We used UPET with PET-OMat-S+D3(BJ) to calculate the outward shift of the neighbours, maximum shift of a host atom and defect formation energy of 10 point defects in crystals that contain lead. The table shows what came out.

| crystal | crystal structure | defect | mean outward shift of neighbours (Å) | max. shift of a host atom (Å) | defect formation energy (eV) |
|---|---|---|---|---|---|
| Si4PbC5 | I-4 | C vacancy (4-fold site), cell of 29 atoms | 0.1 | 0.05 | 3.729 |
| CdPbI4 | R-3m | Cd vacancy, cell of 23 atoms | 0.0 | 0.07 | 3.211 |
| Li2MgPb | P6_3/mmc | Li-on-Pb antisite, cell of 24 atoms | 0.0 | 0.13 | 1.674 |
| SnPb2I6 | P-3m1 | Sn vacancy, cell of 35 atoms | 0.0 | 0.14 | 2.247 |
| Au2Pb | cubic Laves | Au vacancy, cell of 23 atoms | -0.1 | 0.16 | 0.619 |
| Pb2I3Cl | P3m1 | I vacancy (site 4 of 6), cell of 35 atoms | -0.1 | 0.17 | 2.549 |
| SnPb2I4Br2 | P3m1 | Pb vacancy (next to 3 Br and 3 I), cell of 35 atoms | -0.1 | 0.27 | 3.446 |
| NbAlPb2O6 | Pmm2 | Pb vacancy, cell of 29 atoms | 0.1 | 0.70 | 4.225 |
| Si3PbC4 | Pmm2 | Pb vacancy, cell of 31 atoms | -0.2 | 0.81 | 2.362 |
| PbF4 | I4/mmm | Pb vacancy, cell of 24 atoms | -0.4 | 1.65 | 11.944 |

The maximum shift of a host atom ranges from 0.05 Å for the C vacancy in Si4PbC5 up to 1.65 Å for the Pb vacancy in PbF4. When we compare the outward shift of the neighbours with the maximum shift of a host atom, we see that a larger outward shift of the neighbours usually comes with a smaller maximum shift of a host atom. This does not hold for the Pb vacancy in NbAlPb2O6 and the Au vacancy in Au2Pb, though: the outward shift of the neighbours of the Pb vacancy in NbAlPb2O6 is larger (0.1 Å compared with -0.1 Å), yet its maximum shift of a host atom is larger than that of the Au vacancy in Au2Pb (0.70 Å compared with 0.16 Å).